Calculated band gaps for crystals of space group P2/m that contain nitrogen

Table of band gaps, calculated with PBE in Elk 10.4.9, covering 8 crystals of space group P2/m that contain nitrogen. Geometries: taken from a prior relaxation with PBEsol. Mean atomic masses were taken from the formulae and are not outputs of the runs.

```
crystal	band gap (eV)	mean atomic mass (u)
YSc5N6	0.0	33.14
Al2GaInN4	1.4	36.82
YScN2	0.0	40.47
ScInN2	1.2	46.95
ScAl2InN4	1.9	33.72
ScGa2InN4	0.9	44.41
ScAlGaInN4	0.9	39.06
Y2GaInN4	1.7	52.30
```

Plotted against the band gap, the mean atomic mass would show no clear pattern for these entries. Averaged over the 3 crystals that contain yttrium, the band gap is 0.6 eV. The remaining crystals average 1.3 eV.